### A table of formation energy and band gap for crystals of two elements

Here we compare 8 crystals of two elements by their formation energy and band gap. Every value comes from an r2SCAN+D4 calculation in the unnamed code.

\begin{tabular}{lrrr}
\hline
crystal & structure & formation energy (eV/atom) & band gap (eV) \\
\hline
Al4C3 & R-3m & -0.227 & 1.70 \\
CoAl & CsCl type & -0.559 & 0.00 \\
PbSe & Cmcm & -0.641 & 1.23 \\
CdS & rock salt & -0.753 & 0.75 \\
NaSe & P6\_3/mmc & -0.987 & 0.85 \\
Na2Te & antifluorite & -1.112 & 2.69 \\
Li2O2 & P6\_3/mmc & -1.561 & 2.45 \\
Nb2O5 & C2/c & -2.935 & 3.09 \\
\hline
\end{tabular}

Crystals with a higher formation energy mostly have a smaller band gap. With a formation energy of -0.227 eV/atom, Al4C3 outranks CdS at -0.753 eV/atom. Its band gap, however, comes out larger: 1.70 eV for Al4C3 against 0.75 eV for CdS. The highest formation energy belongs to Al4C3 (-0.227 eV/atom) and the lowest to Nb2O5 (-2.935 eV/atom).